# Volume per atom and longitudinal speed of sound in crystals that contain nickel, calculated values

The table lists 8 crystals that contain nickel. For each crystal it gives the volume per atom and longitudinal speed of sound. All values were calculated with PBEsol in VASP.

| crystal | volume per atom (Å³) | longitudinal speed of sound (km/s) |
|---|---|---|
| Mn2CoNi (P4/mmm) | 11.523 | 6.062 |
| NiPtRu2 (P3m1) | 13.170 | 5.567 |
| Al3Ni2 (P-3m1) | 13.493 | 7.374 |
| LaNi2Si2 (I4/mmm) | 15.869 | 5.748 |
| Ti2Ni (antifluorite) | 15.966 | 5.182 |
| Ti2NiPtGe2 (P-4m2) | 16.010 | 5.539 |
| Zr3TiNi4Sn4 (P-43m) | 18.225 | 5.517 |
| ZnCdNiSn (P3m1) | 18.573 | 3.662 |

Crystals with a higher longitudinal speed of sound mostly have a smaller volume per atom. This is a tendency, not a strict rule. An exception: Al3Ni2 has a longitudinal speed of sound of 7.374 km/s, above the 6.062 km/s of Mn2CoNi. Its volume per atom, 13.493 Å³, is larger than the 11.523 Å³ of Mn2CoNi. Among the crystals here, 3 contain titanium. For these, the volume per atom averages 16.734 Å³. For all others it averages 14.526 Å³. Calculations of this kind do not show whether all of these crystals can be made. Some exist only on paper.